**Calculated effective electron masses of crystals that contain copper**

For 6 crystals that contain copper, the effective electron masses were calculated with PBE+U, using VASP 6.6.1. The results are given in the table below. The structures used here come from an earlier relaxation with PBE. The mean atomic mass column follows from the chemical formula and does not depend on the calculations.

```
crystal            mean atomic mass (u)  electron mass (mₑ)
Na3CuO2 (R-3c)                     27.4               0.636
Na6CuAgO4 (R-3)                    31.1               0.678
ScInCu2O4 (P312)                   43.9               0.526
ScInCu2O4 (P-31m)                  43.9               0.554
CuAgBr2 (R3m)                      82.8               0.210
In2Cu2Te3S (C2)                    96.4               0.052
```

In most cases, a larger effective electron mass goes together with a lower mean atomic mass. One exception: Na6CuAgO4 has a larger effective electron mass than Na3CuO2 (0.678 mₑ against 0.636 mₑ), while the mean atomic mass of Na6CuAgO4 is higher (31.1 u against 27.4 u). The effective electron mass ranges from 0.052 mₑ for In2Cu2Te3S to 0.678 mₑ for Na6CuAgO4.